# Calculated Fermi velocity, net spin moment per atom and density for crystals of three elements

So what's in the table: 9 crystals of three elements, with Fermi velocity, net spin moment per atom and density for each, worked out using r2SCAN in VASP 6.6.1.

| crystal | mean Fermi velocity (×10⁵ m/s) | net moment per atom (μB) | density (g/cm³) |
|---|---|---|---|
| VRh2Sn (I4/mmm) | 3.13 | 0.5 | 10.2 |
| MnPd2Sn (Heusler) | 8.31 | 1.1 | 9.8 |
| GaFeCo2 (Heusler) | 5.02 | 1.3 | 8.9 |
| NbCrN2 (P4/mmm) | 5.71 | 0.7 | 7.0 |
| TiAlFe2 (Heusler) | 2.15 | 0.2 | 6.4 |
| MnCrTe2 (P4/mmm) | 6.50 | 2.2 | 6.2 |
| AlCoCu (half-Heusler) | 2.63 | 0.5 | 5.8 |
| MnCrSe2 (P4/mmm) | 5.88 | 2.2 | 5.6 |
| CaCrO2 (P4/mmm) | 2.78 | 0.8 | 4.3 |

The 3 crystals that contain manganese have a mean net spin moment per atom of 1.8 μB, the rest 0.7 μB. There's a general trend here: the higher the Fermi velocity, the larger the net spin moment per atom, more or less. It doesn't hold for MnPd2Sn compared with MnCrSe2. Its Fermi velocity is higher (8.31 ×10⁵ m/s against 5.88 ×10⁵ m/s), yet its net spin moment per atom, at 1.1 μB, is smaller than that of MnCrSe2, at 2.2 μB.